Lattice parameter a, elastic constant C11 and band gap across crystals with the cubic perovskite structure that contain fluorine

We collect here the lattice parameter a, elastic constant C11 and band gap of 14 crystals with the cubic perovskite structure that contain fluorine. PBEsol calculations in GPAW provide every value.

| crystal | a (Å) | C11 (GPa) | band gap (eV) |
|---|---|---|---|
| KPbF3 | 4.7593 | 99.81 | 2.6 |
| CsCaF3 | 4.4965 | 108.16 | 7.1 |
| CsMnF3 | 4.3140 | 110.38 | 1.7 |
| CsMgF3 | 4.1812 | 111.71 | 6.9 |
| CsCdF3 | 4.4573 | 113.34 | 3.2 |
| KCdF3 | 4.3800 | 122.20 | 2.9 |
| NaCdF3 | 4.3504 | 126.35 | 2.4 |
| RbMgF3 | 4.0630 | 130.87 | 7.1 |
| KCoF3 | 4.0346 | 132.40 | 0.0 |
| CsHfF3 | 4.3976 | 132.68 | 0.0 |
| KFeF3 | 4.0929 | 134.95 | 0.0 |
| KMgF3 | 3.9907 | 141.24 | 7.2 |
| KZnF3 | 4.0516 | 141.36 | 3.6 |
| MgAgF3 | 3.9189 | 160.69 | 1.9 |

At the top of the range in elastic constant C11 stands MgAgF3 with 160.69 GPa. At the bottom stands KPbF3 with 99.81 GPa. Crystals with a higher elastic constant C11 tend to have a smaller lattice parameter a. One exception involves CsHfF3 and CsMgF3. Although CsHfF3 has the higher elastic constant C11, with 132.68 GPa against 111.71 GPa, its lattice parameter a of 4.3976 Å is larger than that of CsMgF3, 4.1812 Å. Of the crystals in the table, 5 contain caesium. Their mean elastic constant C11 is 115.25 GPa, against 132.21 GPa for the remainder.